**Calculated mean nearest-neighbour distance and bulk modulus of crystals that contain tantalum**

Below are 15 crystals that contain tantalum with their mean nearest-neighbour distance and bulk modulus. All values are calculated, with PET-OMat-S in UPET 0.3.1.

```
crystal            mean nearest-neighbour distance (Å)  bulk modulus (GPa)
TaMoC2 (P4/mmm)                                   2.21               323.3
Ta2MoC3 (C2/m)                                    2.21               315.6
TaNbCN (Pmma)                                     2.22               306.1
TaWB4 (P-6m2)                                     1.95               294.9
ZrTaC2 (R-3m)                                     2.27               262.7
TaNb2B2 (P4/mbm)                                  2.24               252.3
HfTa4NbC4 (C2/m)                                  2.20               238.5
Ta3Ni4 (R-3)                                      2.48               209.6
TaNiGe (P6_3mc)                                   2.49               177.3
Ti2TaNiSi4 (Pm)                                   2.42               154.0
HfTiTa2Si4 (Pmmm)                                 2.61               152.5
TiTaSi3Ge (C2)                                    2.58               152.4
Ti2TaNbSi4 (Pmmm)                                 2.58               145.3
Ta2GeTe (Imm2)                                    2.69               141.4
TiTaAl9Mo (Fmm2)                                  2.69               125.1
```

The bulk modulus of TaMoC2, 323.3 GPa, is the highest in the table, and that of TiTaAl9Mo, 125.1 GPa, is the lowest. Crystals with a higher bulk modulus mostly have a smaller mean nearest-neighbour distance. I note TaNbCN and HfTa4NbC4 as one departure from the rule. The bulk modulus of TaNbCN (306.1 GPa) is higher than that of HfTa4NbC4 (238.5 GPa), and still its mean nearest-neighbour distance, 2.22 Å, is larger than 2.20 Å. For the crystals that contain carbon, 5 in all, the bulk modulus averages 289.2 GPa, while the others average 180.5 GPa.